Calculated net spin moments per atom of crystals of four elements

The table below contains 17 crystals of four elements, together with their net spin moments per atom as calculated in SIESTA 5.4.2 with BLYP. The structures entering these calculations were taken from an earlier relaxation with r2SCAN. The mean atomic mass is not a result of the calculations, but follows directly from the formula.

| crystal | net moment per atom (μB) | mean atomic mass (u) |
|---|---|---|
| Ti2FeRuO6 (Cm) | 0.408 | 34.9 |
| MgFe4NiO8 (R3m) | 1.381 | 31.0 |
| In2CuSnO6 (P-6m2) | 0.000 | 50.8 |
| TiCrAgS4 (Imma) | 0.424 | 48.0 |
| Ti2CoNiO6 (R3) | 0.500 | 30.9 |
| Ti2TaNbO8 (Pmmm) | 0.088 | 41.5 |
| Ba2WMoO6 (Fm-3m) | 0.145 | 65.0 |
| Ti2TaVO8 (Pmmm) | 0.150 | 38.0 |
| YSc2TiO6 (R32) | 0.100 | 32.3 |
| MnPbPF (P4/nmm) | 0.580 | 78.0 |
| ZrHfCrN3 (P3m1) | 0.000 | 60.6 |
| FeRuSb2O6 (Cm) | 0.550 | 49.6 |
| Ba2TaFeO6 (Fm-3m) | 0.499 | 60.7 |
| HfTi2VO8 (Pm) | 0.083 | 37.8 |
| FeRuBi2O6 (Cm) | 0.574 | 67.1 |
| SrMnPF (P4/nmm) | 0.677 | 48.1 |
| Co5IrWMo (Amm2) | 0.228 | 95.8 |

- Although the net spin moment per atom of Ti2CoNiO6 (0.500 μB) is close to that of Ba2TaFeO6 (0.499 μB), their mean atomic mass differs clearly: 30.9 u against 60.7 u.
- Knowing the net spin moment per atom of a crystal in this table gives no clear indication of its mean atomic mass.
- Among the crystals listed, 5 contain iron. Their mean net spin moment per atom is 0.682 μB, compared with 0.248 μB for the rest.